For 9 crystals that contain vanadium, the volume per atom, density and net spin moment per atom were calculated with r2SCAN using VASP, and the results are collected in the table below.

<table>
<tr><th>crystal</th><th>structure</th><th>volume per atom (Å³)</th><th>density (g/cm³)</th><th>net moment per atom (μB)</th></tr>
<tr><td>KVF3</td><td>cubic perovskite</td><td>14.101</td><td>3.5</td><td>0.6</td></tr>
<tr><td>VCuBr2F</td><td>P2/m</td><td>20.450</td><td>4.8</td><td>0.6</td></tr>
<tr><td>TaVO4</td><td>Pmn2_1</td><td>11.206</td><td>7.3</td><td>0.3</td></tr>
<tr><td>VPt4Ge</td><td>P-6m2</td><td>15.147</td><td>16.5</td><td>0.3</td></tr>
<tr><td>Nb2VCN2</td><td>I4mm</td><td>10.508</td><td>7.3</td><td>0.3</td></tr>
<tr><td>Ta6VSiC4</td><td>P-6m2</td><td>13.097</td><td>12.8</td><td>0.2</td></tr>
<tr><td>CeVO4</td><td>I4_1/amd</td><td>14.449</td><td>4.9</td><td>0.2</td></tr>
<tr><td>HfTiV2O8</td><td>P1</td><td>10.494</td><td>6.0</td><td>0.2</td></tr>
<tr><td>NaV2O5</td><td>Pmmn</td><td>12.105</td><td>3.5</td><td>0.1</td></tr>
</table>

No clear trend links the volume per atom to the density in these results. The density of a crystal is its mean atomic mass divided by its volume per atom. With the mass in u and the volume in Å³, multiplying by 1.6605 gives the density in g/cm³.